Calculation setup: PBEsol, code VASP 6.6.1. The table gives minimum direct gap and mean nearest-neighbour distance for 8 crystals of space group C2. Note on the mass column: it is determined by the formula and involves no calculation.

| crystal | minimum direct gap (eV) | mean atomic mass (u) | mean nearest-neighbour distance (Å) |
|---|---|---|---|
| HfW2O6 | 0.55 | 71 | 1.9128 |
| Al4N3F3 | 3.17 | 21 | 1.8733 |
| Sc2In2As3F3 | 0.17 | 60 | 2.3102 |
| Al3Ga2P5 | 1.96 | 38 | 2.3612 |
| SiO2 | 5.73 | 20 | 1.6216 |
| BPO4 | 3.77 | 18 | 1.4412 |
| Al3GaCd2S8 | 2.59 | 45 | 2.3008 |
| KLiNb2O6 | 3.67 | 33 | 2.0232 |

The minimum direct gap of SiO2 is the largest in the set (5.73 eV), and that of Sc2In2As3F3 is the smallest (0.17 eV). Crystals with a higher mean atomic mass tend to have a smaller minimum direct gap, though not without exceptions. HfW2O6 and Sc2In2As3F3 do not fit the tendency. The mean atomic mass of HfW2O6 is higher (71 u against 60 u), while its minimum direct gap is larger (0.55 eV against 0.17 eV).